## Calculated values of formation energy, Poisson's ratio and mean nearest-neighbour distance for crystals that contain oxygen

The table below gives the formation energy, Poisson's ratio and mean nearest-neighbour distance for 11 crystals that contain oxygen. All values were obtained from MACE-MPA-0 calculations carried out in MACE 0.3.16.

\begin{tabular}{lrrr}
\hline
crystal & formation energy (eV/atom) & Poisson's ratio & mean nearest-neighbour distance (Å) \\
\hline
Ba4TiSn3O12 (Im-3m) & -2.547 & 0.2420 & 2.226 \\
LaNd3Zr4O14 (R-3m) & -3.590 & 0.2813 & 2.180 \\
MgHfO3 (Pnma) & -3.278 & 0.2679 & 2.068 \\
Mg3ZnSn2O8 (R-3m) & -2.182 & 0.3134 & 2.026 \\
SrTi2PbO6 (Pmm2) & -2.886 & 0.2288 & 1.997 \\
Mg3Cu4O7 (R3m) & -1.481 & 0.4067 & 1.972 \\
MgHfAl2O6 (P4/mmm) & -2.788 & 0.2513 & 1.966 \\
ScGaCu2O4 (P-6m2) & -1.968 & 0.3441 & 1.913 \\
HfSiSn2O8 (P-1) & -2.361 & 0.2947 & 1.909 \\
Mg2GeO4 (I-42d) & -2.447 & 0.3185 & 1.841 \\
ScGa3B4O12 (R32) & -2.473 & 0.3328 & 1.513 \\
\hline
\end{tabular}

For the majority of entries, a crystal whose Poisson's ratio is higher than that of another also has a higher formation energy. Comparing LaNd3Zr4O14 and Ba4TiSn3O12 shows a deviation from this behaviour, since LaNd3Zr4O14 combines a higher Poisson's ratio (0.2813 against 0.2420) with a formation energy that is lower (-3.590 eV/atom against -2.547 eV/atom). Values of the Poisson's ratio span the interval between 0.2288, found for SrTi2PbO6, and 0.4067, found for Mg3Cu4O7.